# Table of shortest interatomic distances: crystals that contain phosphorus

For 6 crystals that contain phosphorus, the shortest interatomic distances were calculated with PBEsol, using the unnamed code. The values are collected below. The mean atomic mass is read off the formula, so it does not depend on the calculations.

```
crystal  structure  mean atomic mass (u)  shortest distance (Å)
Ba3P2        P-3m1                 94.79                  3.172
LaP      CsCl type                 84.94                  3.108
NbP      CsCl type                 61.94                  2.667
InP       P4_2/mnm                 72.90                  2.526
WP2           C2/m                 81.93                  2.188
Be3P2        P-3m1                 17.80                  2.170
```

Sorting by mean atomic mass roughly sorts by shortest interatomic distance as well, in the same direction. WP2 and NbP go the other way. Although the mean atomic mass of WP2 is higher (81.93 u versus 61.94 u), its shortest interatomic distance of 2.188 Å is smaller than the 2.667 Å found for NbP. The shortest interatomic distance ranges from 2.170 Å for Be3P2 up to 3.172 Å for Ba3P2.